### Crystals of space group P-42m compared by density, mean nearest-neighbour distance and density of states near the Fermi level

This table gives calculated values of the density, mean nearest-neighbour distance and density of states near the Fermi level for 9 crystals of space group P-42m, obtained with PBE in VASP.

<table>
<tr><th>crystal</th><th>density (g/cm³)</th><th>mean nearest-neighbour distance (Å)</th><th>DOS within 0.2 eV of the Fermi level (states/eV per atom)</th></tr>
<tr><td>AlGa2AsN4</td><td>4.95</td><td>1.967</td><td>0.11</td></tr>
<tr><td>Ti4H5</td><td>3.99</td><td>1.883</td><td>0.58</td></tr>
<tr><td>Zr4H5</td><td>5.75</td><td>2.057</td><td>0.49</td></tr>
<tr><td>Cd3Hg3P4</td><td>7.00</td><td>2.728</td><td>0.28</td></tr>
<tr><td>GeSnPb6</td><td>7.39</td><td>2.904</td><td>0.28</td></tr>
<tr><td>Cu2AuAsTe4</td><td>6.56</td><td>2.618</td><td>0.57</td></tr>
<tr><td>Mn4H5</td><td>5.49</td><td>1.770</td><td>0.45</td></tr>
<tr><td>Cu2AuAsS4</td><td>5.42</td><td>2.336</td><td>0.47</td></tr>
<tr><td>Cu2AuAsSe4</td><td>6.27</td><td>2.457</td><td>0.56</td></tr>
</table>

Of the crystals listed, Ti4H5 has the highest density of states near the Fermi level, 0.58 states/eV per atom, and AlGa2AsN4 has the lowest, 0.11 states/eV per atom. Here the density of states near the Fermi level and the density do not vary together in any recognizable way. Compare Ti4H5 and Cu2AuAsTe4. Their densities of states near the Fermi level, 0.58 states/eV per atom and 0.57 states/eV per atom, are close, while their densities, 3.99 g/cm³ and 6.56 g/cm³, differ markedly.